This table contains calculated values of gap between filled and empty levels and substitution energy for 9 gold-doped crystals that contain oxygen. All calculations were done in VASP using PBEsol.

```
crystal   crystal structure                      defect  gap between filled and empty levels (eV)  substitution energy (eV)
HfSiO4             I4_1/amd  Au-doped, cell of 48 atoms                                      0.03                     14.36
ZrO2               P4_2/nmc  Au-doped, cell of 48 atoms                                      0.39                     12.11
Y2O3                   Ia-3  Au-doped, cell of 40 atoms                                      0.62                     10.52
Mg5ZnO6                Cmmm  Au-doped, cell of 48 atoms                                      0.56                      7.83
Mg3ZnO4                Cmmm  Au-doped, cell of 32 atoms                                      0.09                      4.94
ScZnInO4                R3m  Au-doped, cell of 28 atoms                                      0.07                      4.28
NiO                    R-3m  Au-doped, cell of 28 atoms                                      0.00                      3.15
MgZnCdO3             P2_1/m  Au-doped, cell of 24 atoms                                      0.00                      3.12
Mg2Pd3O8             P6_3mc  Au-doped, cell of 26 atoms                                      0.00                      1.81
```

For most crystals in the table, a higher substitution energy corresponds to a larger gap between filled and empty levels. One exception is Au-doped HfSiO4. Its substitution energy is higher than that of Au-doped Mg5ZnO6 (14.36 eV against 7.83 eV), but its gap between filled and empty levels, 0.03 eV, is smaller than that of Au-doped Mg5ZnO6, 0.56 eV. The substitution energy is highest for Au-doped HfSiO4 (14.36 eV) and lowest for Au-doped Mg2Pd3O8 (1.81 eV). Separating the 4 crystals that contain magnesium from the others gives mean substitution energies of 4.42 eV and 8.88 eV, respectively. Only neutral defects are considered, with energies given for exchange of atoms with the pure elements.